For 15 crystals that contain gallium, maximum zone-centre phonon frequency without LO shift, density and volume per atom were calculated with PBEsol, using the unnamed code. The results are collected below. The mean atomic mass needs no calculation, since it follows from each formula.

| crystal | structure | max. phonon at Γ, no LO shift (cm⁻¹) | mean atomic mass (u) | density (g/cm³) | volume per atom (Å³) |
|---|---|---|---|---|---|
| AlGa7N8 | P-4m2 | 769.88 | 39.2 | 5.780 | 11.3 |
| Ga3AsN4 | P3m1 | 610.91 | 42.5 | 5.698 | 12.4 |
| AlGa2P3 | P3m1 | 462.15 | 43.2 | 3.549 | 20.2 |
| Ga2PN | Pmn2_1 | 566.30 | 46.1 | 5.010 | 15.3 |
| AlGa5P6 | C222 | 441.46 | 46.8 | 3.851 | 20.2 |
| AlGaIn2N4 | Cm | 684.55 | 47.8 | 6.102 | 13.0 |
| Al7GaAs8 | P-4m2 | 377.68 | 53.6 | 3.901 | 22.8 |
| AlGa5SbP5 | P3m1 | 431.05 | 54.4 | 4.211 | 21.4 |
| La2GaInO6 | R3 | 583.10 | 55.8 | 6.669 | 13.9 |
| Sc3GaAs4 | P3m1 | 273.43 | 63.0 | 4.304 | 24.3 |
| GaAs | NiAs type | 158.49 | 72.3 | 6.378 | 18.8 |
| AlGa5BiAs5 | P3m1 | 354.70 | 79.9 | 5.509 | 24.1 |
| GaIn4Bi2P3 | Imm2 | 298.40 | 104.0 | 6.002 | 28.8 |
| GaAuSe2 | I-42d | 232.71 | 106.2 | 7.297 | 24.2 |
| GaIn2Sb3 | Imm2 | 204.47 | 110.8 | 5.660 | 32.5 |

Mean atomic mass and maximum zone-centre phonon frequency without LO shift mostly change in opposite directions, with higher mean atomic masses going along with lower maximum zone-centre phonon frequencies without LO shift. The trend does not always hold. AlGaIn2N4 has a higher mean atomic mass than AlGa2P3 (47.8 u against 43.2 u), yet its maximum zone-centre phonon frequency without LO shift is higher: 684.55 cm⁻¹ compared with 462.15 cm⁻¹. The tendency likewise fails for La2GaInO6 and AlGa5P6. With 55.8 u against 46.8 u, La2GaInO6 has the higher mean atomic mass, while its maximum zone-centre phonon frequency without LO shift (583.10 cm⁻¹) is higher than that of AlGa5P6 (441.46 cm⁻¹). The mean maximum zone-centre phonon frequency without LO shift is 657.91 cm⁻¹ among the 4 crystals that contain nitrogen and 347.06 cm⁻¹ among the others. At 769.88 cm⁻¹, the maximum zone-centre phonon frequency without LO shift of AlGa7N8 is the highest in the table. At 158.49 cm⁻¹, that of GaAs is the lowest.